# Computed volume per atom and Fermi velocity of crystals that contain platinum

The table lists volume per atom and Fermi velocity for 12 crystals that contain platinum. All values were calculated with LDA in Quantum ESPRESSO 7.5.

```
crystal,structure,volume per atom (Å³),mean Fermi velocity (×10⁵ m/s)
Ga2Pt,antifluorite,16.826,10.623
PtSn,NiAs type,19.553,9.812
Li2PtSb,F-43m,15.007,8.446
PdPtSi,half-Heusler,14.829,6.467
TaPt,P4/mmm,15.540,6.436
InCuPt2,P4/mmm,14.735,6.264
AlCuPt2,P4/mmm,13.270,6.018
VPt2,Immm,13.857,4.777
ScPt3,Cu3Au type,15.041,4.116
Ti2PtW,P4/mmm,14.822,4.045
PtMo,Pmma,14.589,3.882
NiPt,CsCl type,12.407,3.285
```

Of all entries, PtSn has the largest volume per atom (19.553 Å³). NiPt has the smallest (12.407 Å³). The volume per atom and the Fermi velocity tend to rise together. ScPt3 and InCuPt2 go against the tendency. The volume per atom is larger for ScPt3, at 15.041 Å³ against 14.735 Å³. Its Fermi velocity is still lower, at 4.116 ×10⁵ m/s against 6.264 ×10⁵ m/s. Ti2PtW and AlCuPt2 are another exception. Ti2PtW has the larger volume per atom, at 14.822 Å³ against 13.270 Å³. Yet its Fermi velocity is lower, at 4.045 ×10⁵ m/s against 6.018 ×10⁵ m/s. A similar volume per atom does not mean a similar Fermi velocity. Li2PtSb and Ti2PtW have 15.007 Å³ and 14.822 Å³, but 8.446 ×10⁵ m/s and 4.045 ×10⁵ m/s.